### Crystals that contain carbon: calculated transverse speed of sound, elastic constant C33, formation energy and elastic constant C13

The table below lists the transverse speed of sound, elastic constant C33, formation energy and elastic constant C13 of 10 crystals that contain carbon, all calculated with PBE in the unnamed plane-wave code.

```
crystal           transverse speed of sound (km/s)  C33 (GPa)  formation energy (eV/atom)  C13 (GPa)
Ta5W2C7 (R-3m)                                 3.7        559                       -0.41        220
NbMo3C2N2 (P3m1)                               5.1        742                       -0.38        177
WMoC (I-4m2)                                   3.7        484                       -0.08        164
TiAlC2 (P4/mmm)                                5.2        356                       -0.10        129
TiSiC2 (P-4m2)                                 4.2        293                       -0.07        129
Nb3CN2 (P-6m2)                                 4.8        760                       -0.86        118
Si5GeC4 (I-4)                                  6.3        308                        0.03        101
CO2 (P4_12_12)                                 6.6        214                       -0.83         59
Hf2SiC (P4/mmm)                                3.0        344                       -0.38         56
ScNbInC (P6_3mc)                               3.6        224                       -0.59         53
```

The elastic constant C13 and the elastic constant C33 broadly rise together. Where the elastic constant C13 is higher, the elastic constant C33 is usually higher too. Comparing WMoC with Nb3CN2 shows a departure from the tendency: WMoC has the higher elastic constant C13 (164 GPa versus 118 GPa) but the lower elastic constant C33 (484 GPa versus 760 GPa). A further exception is found in TiSiC2 and Hf2SiC. With 129 GPa, TiSiC2 has a higher elastic constant C13 than Hf2SiC, which has 56 GPa, but the elastic constant C33 of TiSiC2, 293 GPa, is lower than the 344 GPa of Hf2SiC.